### Calculated distance to the site's neighbours, substitution energy and change in volume per atom for indium-doped crystals

For 12 indium-doped crystals, distance to the site's neighbours, substitution energy and change in volume per atom as calculated with SevenNet-0 using SevenNet 0.13.0.

| crystal | crystal structure | defect | mean distance to neighbours (Å) | substitution energy (eV) | change in volume (%) |
|---|---|---|---|---|---|
| Si3GeO8 | Pmmm | In-doped, cell of 48 atoms | 2.076 | 5.8 | 3.93 |
| ZnBe4Pd | F-43m | In-doped, cell of 24 atoms | 2.691 | 1.0 | 3.33 |
| Mg2ZnO3 | C2/c | In-doped, cell of 36 atoms | 2.217 | 1.9 | 3.31 |
| Si5GeN8 | R-3m | In-doped, cell of 56 atoms | 2.074 | 3.9 | 2.92 |
| PdTe | NiAs type | In-doped, cell of 32 atoms | 3.023 | 0.4 | 2.14 |
| Zr3Cu4Si2 | P-62m | In-doped, cell of 27 atoms | 2.596 | 2.0 | 2.00 |
| Al9Co7 | Pm-3m | In-doped, cell of 32 atoms | 2.775 | 1.5 | 1.90 |
| AlGa2As3 | Imm2 | In-doped, cell of 30 atoms | 2.633 | 0.3 | 1.47 |
| LaAl3Au | I4mm | In-doped, cell of 25 atoms | 2.772 | 0.4 | 1.43 |
| AlGaAsP | P3m1 | In-doped, cell of 32 atoms | 2.574 | 0.5 | 1.43 |
| Mg8SiGe3 | Pm-3m | In-doped, cell of 24 atoms | 2.826 | 0.6 | 0.88 |
| CdPb2SeS2 | P3m1 | In-doped, cell of 24 atoms | 2.811 | 0.0 | 0.43 |

In-doped PdTe tops the table in distance to the site's neighbours with 3.023 Å, and In-doped Si5GeN8 comes last with 2.074 Å. Where distance to the site's neighbours is larger, substitution energy is mostly lower.

For In-doped Mg8SiGe3 the distance to the site's neighbours is larger than for In-doped AlGa2As3 (2.826 Å, 2.633 Å), but the substitution energy is higher (0.6 eV, 0.3 eV). The 3 crystals that contain germanium have a mean distance to the site's neighbours of 2.325 Å, the others 2.677 Å.